## Notes on films with (11-20) faces: electron affinity, ionisation energy and band gap

The following 6 films with (11-20) faces were calculated with WC. The program was GPAW 26.7.0. The table shows their electron affinity, ionisation energy and band gap. A prior relaxation with HSE06 provided the crystal structures.

```
crystal           crystal structure    film  electron affinity (eV)  ionisation energy (eV)  band gap (eV)
GaSiO3(11-20)                 P-31m   7.0 Å                   4.067                     7.3           3.19
GaBiTeO6(11-20)                P312  10.4 Å                   4.755                     6.9           2.19
CsIBr2(11-20)                  R-3m   9.6 Å                   4.061                     5.8           1.75
AlBPN(11-20)                   P3m1   9.5 Å                   3.493                     5.1           1.57
MgZn2P2(11-20)                P-3m1   5.9 Å                   4.380                     5.0           0.59
MgSnPbSe3(11-20)               P3m1   6.2 Å                   4.140                     4.6           0.49
```

The ranking by band gap and the ranking by ionisation energy are identical for every crystal in the table. Among these crystals, the ionisation energy of GaSiO3(11-20) is highest, namely 7.3 eV. That of MgSnPbSe3(11-20) is lowest, namely 4.6 eV.